**Computed electron affinity, ionisation energy and minimum direct gap: films with (010) faces**

The table lists electron affinity, ionisation energy and minimum direct gap for 11 films with (010) faces, calculated with HSE06@PBE in GPAW. Prior to these runs, each structure was relaxed with r2SCAN.

| crystal | crystal structure | film | electron affinity (eV) | ionisation energy (eV) | minimum direct gap (eV) |
|---|---|---|---|---|---|
| AlIn2As2P(010) | Imm2 | 12.5 Å | 3.61 | 5.28 | 1.7 |
| Al4AsP3(010) | Cm | 9.8 Å | 4.34 | 6.03 | 1.9 |
| AlGa4As5(010) | Cm | 8.1 Å | 3.73 | 5.45 | 2.0 |
| SiGe(010) | Cm | 5.9 Å, H-capped | 2.95 | 5.07 | 2.1 |
| Al4SbAs3(010) | Cm | 4.1 Å | 3.41 | 5.91 | 2.7 |
| GaAlN2(010) | Cm | 4.7 Å | 3.44 | 6.29 | 2.8 |
| MgZnO2(010) | Cm | 4.9 Å | 3.15 | 7.01 | 3.9 |
| Nb2O5(010) | Pmmn | 19.5 Å | 3.83 | 7.00 | 3.9 |
| Ta2O5(010) | Pmmn | 13.0 Å | 3.92 | 6.81 | 3.9 |
| BaCSNCl(010) | P2_1/m | 4.6 Å | 1.81 | 7.17 | 5.4 |
| ZrHfO4(010) | Pc | 10.5 Å | 2.49 | 8.36 | 5.9 |

Where the ionisation energy is higher, the minimum direct gap is usually larger too. Compared with SiGe(010), Al4AsP3(010) has a higher ionisation energy (6.03 eV, 5.07 eV) and still a smaller minimum direct gap (1.9 eV, 2.1 eV). For the 5 entries that contain aluminium, the mean minimum direct gap comes to 2.2 eV, compared with 4.2 eV for the rest. ZrHfO4(010) shows the largest minimum direct gap here (5.9 eV), while AlIn2As2P(010) shows the smallest (1.7 eV).